This entry collects minimum optical phonon frequency, volume per atom and maximum zone-centre phonon frequency without LO shift for 9 crystals of space group P-6m2. None of the values is measured: I calculated all of them in MACE with MACE-MPA-0.

\begin{tabular}{lrrr}
\hline
crystal & min. optical phonon at Γ (cm⁻¹) & volume per atom (Å³) & max. phonon at Γ, no LO shift (cm⁻¹) \\
\hline
Pt4GeSn & -53 & 16.57 & 184.1 \\
Fe3W3Sn2 & 26 & 15.55 & 154.8 \\
Fe3Ni3Sn2 & 85 & 13.63 & 218.9 \\
HfTa8AlC6 & 28 & 13.08 & 636.8 \\
Sc3GaN4 & 142 & 12.95 & 562.3 \\
MgGeN2 & 124 & 11.60 & 641.0 \\
RuMo3N4 & 39 & 9.88 & 587.5 \\
MnMoN2 & 184 & 9.22 & 525.3 \\
Al3WN4 & 42 & 9.12 & 713.2 \\
\hline
\end{tabular}

I find the highest maximum zone-centre phonon frequency without LO shift for Al3WN4 and the lowest for Fe3W3Sn2, at 713.2 cm⁻¹ and 154.8 cm⁻¹ respectively. On the whole, the maximum zone-centre phonon frequency without LO shift is lower where the volume per atom is larger.

The tendency does not hold for HfTa8AlC6 and MnMoN2: with 13.08 Å³ the volume per atom of HfTa8AlC6 is larger than the 9.22 Å³ of MnMoN2, while the maximum zone-centre phonon frequency without LO shift of HfTa8AlC6, 636.8 cm⁻¹, is higher than that of MnMoN2, 525.3 cm⁻¹. A mean maximum zone-centre phonon frequency without LO shift of 185.9 cm⁻¹ for the 3 crystals that contain tin stands against a mean of 611.0 cm⁻¹ for all others. Where the table gives a phonon frequency below zero, I mean an imaginary frequency by it, and I read it as a sign that the structure is not stable in this form.